The table gives ionisation energy, minimum direct gap and electron affinity of 11 films with (11-20) faces. These are calculated values, obtained with PBE in SIESTA. Before these calculations, the structures were relaxed with LDA.

```
crystal            crystal structure             film  ionisation energy (eV)  minimum direct gap (eV)  electron affinity (eV)
Si3Ge(11-20)                    P3m1  3.8 Å, H-capped                    5.56                    3.268                   2.548
Ga2GeTe(11-20)                   R3m            8.3 Å                    4.56                    0.908                   3.922
ZrHfNi2Sn2(11-20)                R3m            4.2 Å                    3.87                    0.413                   3.521
Li3Sb(11-20)                P6_3/mmc           11.4 Å                    3.96                    0.657                   3.315
ScInCdO4(11-20)                  R3m            3.4 Å                    5.70                    2.138                   3.561
LaYO3(11-20)                   P-3m1            5.6 Å                    3.53                    2.985                   0.750
ZnHgTeSe(11-20)                  R3m            8.5 Å                    5.11                    1.496                   3.610
ScZnAlO4(11-20)                  R3m            8.0 Å                    5.66                    3.461                   2.303
MgCdTe2(11-20)                  P3m1            4.5 Å                    5.75                    2.993                   2.754
Ge3C(11-20)                      R3m            3.6 Å                    4.50                    0.747                   4.003
Si2Ge5C(11-20)                  P3m1            9.4 Å                    4.53                    0.300                   4.348
```

Sorting by electron affinity roughly reverses the order by minimum direct gap. A larger electron affinity mostly means a smaller minimum direct gap. Ga2GeTe(11-20) and ZrHfNi2Sn2(11-20) do not fit. With 3.922 eV against 3.521 eV, Ga2GeTe(11-20) has the larger electron affinity. Its minimum direct gap, 0.908 eV, is nonetheless larger than that of ZrHfNi2Sn2(11-20), 0.413 eV. ScZnAlO4(11-20) has the largest minimum direct gap in the table, at 3.461 eV. Si2Ge5C(11-20) has the smallest, at 0.300 eV.